Elastic constant C33, longitudinal speed of sound and maximum zone-centre phonon frequency without LO shift in crystals of three elements

We calculated the elastic constant C33, longitudinal speed of sound and maximum zone-centre phonon frequency without LO shift of 12 crystals of three elements. The method was PET-OMAD-S. The program was UPET. The results are collected in the table below. One column is different from the others. The mean atomic mass comes from the formula, not from the calculations.

```
crystal   structure  mean atomic mass (u)  C33 (GPa)  longitudinal speed of sound (km/s)  max. phonon at Γ, no LO shift (cm⁻¹)
ZnHgSe2       P-4m2                 106.0         74                               3.467                                203.68
GaAlSb2        R-3m                  85.1         71                               3.740                                207.96
GaAgSe2       I-42d                  83.9         66                               3.674                                233.78
NaLaS2         R-3m                  56.5         83                               4.915                                246.28
CsLiTe       P4/nmm                  89.1         25                               2.461                                302.98
Ga2SbP        P-4m2                  73.0         92                               4.595                                319.64
ZnAl2Se4        I-4                  62.2         69                               4.185                                374.39
KTlO2          R-3m                  68.9        120                               4.079                                412.19
Zr2HfN3       P-6m2                  67.2        455                               6.678                                634.96
TiMo2N       P4/nmm                  63.4        474                               6.910                                649.39
InAsO4       I4_1/a                  42.3        161                               5.857                                770.90
GeSiC2        P-4m2                  31.2        337                               9.312                                777.67
```

The longitudinal speed of sound and the elastic constant C33 tend to move together. Where the longitudinal speed of sound is higher, the elastic constant C33 is usually higher too. A few crystals may not follow this. The trend has exceptions, and NaLaS2 and KTlO2 are one example. NaLaS2 has a higher longitudinal speed of sound than KTlO2 (4.915 km/s versus 4.079 km/s). Still, the elastic constant C33 of NaLaS2 is lower (83 GPa versus 120 GPa). The elastic constant C33 is highest for TiMo2N. Its value is 474 GPa. The elastic constant C33 is lowest for CsLiTe. Its value is 25 GPa.